Table of minimum direct gap and effective hole mass, crystals of four elements

This table holds calculated minimum direct gap and effective hole mass for 18 crystals of four elements. The method was mBJ, and the program was VASP 6.6.1. Before these calculations, the geometries were relaxed with PBE. The column of mean atomic mass needs no calculation. The formula fixes it. Not every crystal here is known to be makeable. Some exist only on paper. These calculations do not settle that question.

```
crystal	structure	mean atomic mass (u)	minimum direct gap (eV)	hole mass (mₑ)
Li2AlGaGe2	R3m	42.64	0.49	0.10
CdHg4Se4S	Imm2	126.27	0.36	0.14
AlGa6Sb2As5	Cm	75.96	0.77	0.16
ZnCdHgSe3	P3m1	102.55	1.05	0.31
In2CdTe2Se2	C2	107.88	1.50	0.33
Al2GaIn2P5	Cm	50.82	2.38	0.35
Li2Be2GeS	P4mm	22.77	1.40	0.49
Ti2SnPbO6	P4/mmm	51.76	1.69	0.52
ZrTiGe2O6	Amm2	38.03	2.89	0.94
Sr2HfTiO6	Fm-3m	49.76	3.56	1.38
Sr2HfTiO6	P4mm	49.76	3.32	1.61
HfTiCd2O6	R3	54.72	3.65	1.66
CaYGaO4	I4mm	37.53	5.52	1.71
Si2GeSnO8	Pmmm	31.29	3.42	1.93
Mg2GeSnO6	R3	33.59	4.79	2.30
Hf2SiSnO8	Cmm2	52.65	4.29	2.46
TiSiN2O	Cc	23.99	3.02	2.54
HfTi2SiO8	C2/m	35.86	2.84	2.69
```

In most cases, where the minimum direct gap is larger, the effective hole mass is larger. HfTiCd2O6 goes against this. Its minimum direct gap is larger than that of HfTi2SiO8 (3.65 eV against 2.84 eV). Yet its effective hole mass is smaller (1.66 mₑ against 2.69 mₑ). The minimum direct gap spans from 0.36 eV for CdHg4Se4S to 5.52 eV for CaYGaO4. The 11 crystals that contain oxygen have a mean minimum direct gap of 3.54 eV. The rest average 1.14 eV. Minimum direct gap: 2.89 eV for ZrTiGe2O6, 2.84 eV for HfTi2SiO8. Effective hole mass: 0.94 mₑ and 2.69 mₑ. Close in the first, clearly apart in the second.